All values in the table were calculated with PET-OMat-S in UPET 0.3.1 and give the density, Debye temperature and volume per atom of 10 crystals of space group P4/nmm.

```
crystal     density (g/cm³)  elastic Debye temperature (K)  volume per atom (Å³)
KNaTe                 2.928                          178.8                35.853
CaClF                 2.961                          360.6                17.671
NaMgSb                3.347                          224.8                27.958
ZrAgGe2               7.776                          314.3                18.385
Cr4GaIn               7.917                          430.5                13.722
AlFe2Co4Ge            7.952                          471.0                11.669
ThBiTe                9.981                          174.9                31.535
NiPd                 10.456                          351.9                13.111
HfWO4                10.915                          518.6                10.809
RuWN                 14.206                          460.0                11.647
```

Among these crystals, HfWO4 has the highest Debye temperature, at 518.6 K, and ThBiTe the lowest Debye temperature, at 174.9 K. In general, the volume per atom is smaller for crystals whose Debye temperature is higher. One exception is KNaTe, whose Debye temperature (178.8 K) is higher than that of ThBiTe (174.9 K) while its volume per atom (35.853 Å³) is larger than that of ThBiTe (31.535 Å³).